Point defects in crystals that contain cobalt: maximum atomic spin moment and density of states near the Fermi level

The following table gives maximum atomic spin moment and density of states near the Fermi level for each of 8 point defects in crystals that contain cobalt, as calculated at the HSE06 level in the unnamed plane-wave code. These calculations start from structures that had previously been relaxed with PBEsol.

| crystal | crystal structure | defect | max. spin moment of an atom (μB) | DOS within 0.4 eV of the Fermi level (states/eV per atom) |
|---|---|---|---|---|
| NbAlCo2 | Heusler | Al-on-Nb antisite, cell of 32 atoms | 1.38 | 0.290 |
| TaAlCo2 | Heusler | Pb-doped, cell of 32 atoms | 1.40 | 0.138 |
| HfCo2Sn | Heusler | Fe-doped, cell of 32 atoms | 1.64 | 0.347 |
| TaCo2 | cubic Laves | W-doped, cell of 24 atoms | 1.95 | 0.737 |
| In2CoAu2 | P3m1 | middle pair of Cu dopants, cell of 30 atoms | 2.02 | 0.237 |
| Co3Rh | Cu3Au type | Au-doped, cell of 32 atoms | 2.18 | 0.393 |
| Fe2Co3Ge | P-3m1 | Cr-doped, cell of 36 atoms | 3.32 | 0.136 |
| MnAlCo2 | Heusler | Fe-doped, cell of 32 atoms | 3.44 | 0.579 |

The density of states near the Fermi level ranges from 0.136 states/eV per atom for Cr-doped Fe2Co3Ge to 0.737 states/eV per atom for W-doped TaCo2. The maximum atomic spin moment does not follow the density of states near the Fermi level in any evident way for this set of crystals. Pb-doped TaAlCo2 and Cr-doped Fe2Co3Ge have nearly the same density of states near the Fermi level (0.138 states/eV per atom and 0.136 states/eV per atom), but their maximum atomic spin moment differs clearly: 1.40 μB against 3.32 μB.